**Crystals that contain lithium: formation energy, density of states near the Fermi level and volume per atom**

The following 15 crystals that contain lithium are listed with their formation energy, density of states near the Fermi level and volume per atom, as calculated with PBEsol in the program VASP 6.6.1. Mean atomic masses are given for reference. They follow from the chemical formulas and are not results of the calculations. Calculations of this kind do not show whether all of these crystals can be made, and some of them exist only on paper.

```
crystal       structure  formation energy (eV/atom)  mean atomic mass (u)  DOS within 0.2 eV of the Fermi level (states/eV per atom)  volume per atom (Å³)
Cs2LiGaI6        P4/mmm                      -1.167                   110                                                       0.24                 38.28
Li2La       cubic Laves                       0.125                    51                                                       1.38                 25.28
LiInSe           P4/mmm                      -0.483                    67                                                       0.34                 24.48
LiHf5             P-62m                       0.175                   150                                                       1.12                 20.68
Li3BiSe4           Cmmm                      -0.681                    68                                                       0.24                 20.37
LiLaAg4Ge4         P4mm                      -0.182                    87                                                       0.44                 20.14
LiHg3O2            R-3m                      -0.376                   107                                                       0.24                 19.32
Li2TaNbS6          P4/m                      -0.911                    48                                                       0.20                 19.13
Li5In4            P-3m1                      -0.331                    55                                                       0.16                 18.75
Li5AlAgSn           R3m                      -0.263                    36                                                       0.32                 16.60
LiPtRhBi          F-43m                      -0.212                   128                                                       0.88                 16.25
Li4HgRh2Pb          R3m                      -0.258                    80                                                       0.35                 15.51
LiPt7             Fm-3m                      -0.251                   172                                                       1.06                 14.53
LiCu2         CdI2 type                       0.008                    45                                                       0.29                 11.82
LiInO2           P4/mmm                      -1.439                    38                                                       0.09                 10.21
```

The formation energy generally follows the density of states near the Fermi level. A higher density of states near the Fermi level usually comes with a higher formation energy, though not in every case. Cs2LiGaI6 and Li5In4 go against this tendency. The density of states near the Fermi level of Cs2LiGaI6 is higher (0.24 states/eV per atom against 0.16 states/eV per atom), while its formation energy is lower: -1.167 eV/atom against -0.331 eV/atom. The same holds for Li4HgRh2Pb and LiCu2: although Li4HgRh2Pb has a higher density of states near the Fermi level, 0.35 states/eV per atom compared with 0.29 states/eV per atom, its formation energy (-0.258 eV/atom) is lower than that of LiCu2 (0.008 eV/atom).